This table holds calculated values of the density of states near the Fermi level, Fermi velocity, formation energy and mean nearest-neighbour distance for 6 crystals of space group C2/m. All calculations used r2SCAN and were run in the unnamed code.

| crystal | DOS within 0.2 eV of the Fermi level (states/eV per atom) | mean Fermi velocity (×10⁵ m/s) | formation energy (eV/atom) | mean nearest-neighbour distance (Å) |
|---|---|---|---|---|
| InSn | 0.46 | 13.5 | 0.1166 | 3.3091 |
| GaInSb2 | 0.36 | 10.6 | 0.0288 | 2.9146 |
| TiNbMo2 | 1.06 | 4.7 | -0.0672 | 2.7096 |
| Al3Cu | 0.33 | 11.4 | -0.0472 | 2.6605 |
| Al2PtRh | 0.54 | 5.5 | -0.8044 | 2.5838 |
| Al2NiRh | 0.54 | 4.6 | -0.5800 | 2.5077 |

As a rule, the density of states near the Fermi level tends to be lower where the Fermi velocity is higher. Compare InSn and GaInSb2: InSn has a higher Fermi velocity, 13.5 ×10⁵ m/s against 10.6 ×10⁵ m/s, and still its density of states near the Fermi level of 0.46 states/eV per atom is higher than the 0.36 states/eV per atom of GaInSb2. The density of states near the Fermi level ranges from 0.33 states/eV per atom for Al3Cu to 1.06 states/eV per atom for TiNbMo2.